# Point defects in crystals that contain silicon and their computed defect formation energy, maximum shift of a host atom and outward shift of the neighbours

Using UPET 0.3.1 with PET-OMat-S+D3(BJ), the defect formation energy, maximum shift of a host atom and outward shift of the neighbours were calculated for 8 point defects in crystals that contain silicon, and the table below presents them side by side.

```
crystal  crystal structure                                                               defect  defect formation energy (eV)  max. shift of a host atom (Å)  mean outward shift of neighbours (Å)
TiSiC2              P6_3mc                                   C-on-Si antisite, cell of 32 atoms                           4.7                            0.3                                 -0.21
MgSiP2               I-42d                                          P vacancy, cell of 31 atoms                           2.7                            0.3                                 -0.17
CrSiTe3                  –                           Cr-on-Si antisite, sheet, cell of 30 atoms                           1.3                            0.6                                 -0.09
Si2GeN4                 Pm                            N vacancy (site 2 of 8), cell of 27 atoms                           4.8                            0.1                                 -0.05
SiSnC2                P3m1                           Sn vacancy (site 2 of 2), cell of 31 atoms                           5.7                            0.1                                  0.04
BaSi2               P4_332                                         Si vacancy, cell of 47 atoms                           0.1                            0.6                                  0.07
Si5GeN8                 Pm                    Ge-on-Si antisite (site 4 of 5), cell of 28 atoms                           2.5                            0.1                                  0.08
TiSiO4                Cmmm  Si vacancy, −2% biaxial strain in the (001) plane, cell of 23 atoms                          13.0                            0.5                                  0.23
```

No clear trend emerges when the outward shift of the neighbours is set against the defect formation energy for the crystals listed here. The outward shift of the neighbours ranges from -0.21 Å for the C-on-Si antisite in TiSiC2 up to 0.23 Å for the Si vacancy in TiSiO4, so these two crystals mark the smallest and the largest outward shift of the neighbours in the table.